For 6 crystals that contain arsenic, the formation energy, band gap and volume per atom given in the table were obtained from r2SCAN+D3(BJ) calculations performed with GPAW. The column of mean atomic masses is derived from the formulas and is not a result of the calculations.

| crystal | formation energy (eV/atom) | band gap (eV) | volume per atom (Å³) | mean atomic mass (u) |
|---|---|---|---|---|
| AlAs (wurtzite) | −0.599 | 2.126 | 22.6 | 51.0 |
| Ga3SbAs2 (I-4m2) | −0.341 | 0.594 | 24.4 | 80.1 |
| As2S3 (P2_1/c) | −0.238 | 2.101 | 23.4 | 49.2 |
| TaAsI (P-6m2) | −0.220 | 0.000 | 23.9 | 127.6 |
| WAsI (Pm) | 0.159 | 0.000 | 23.7 | 128.6 |
| AsS (NiAs type) | 0.292 | 0.000 | 18.3 | 53.5 |

Across the table, the band gap generally runs opposite to the formation energy: where the formation energy is higher, the band gap is usually smaller. For As2S3 and Ga3SbAs2 the tendency does not hold. With −0.238 eV/atom, the formation energy of As2S3 is higher than the −0.341 eV/atom of Ga3SbAs2, yet its band gap, 2.101 eV, is larger than 0.594 eV.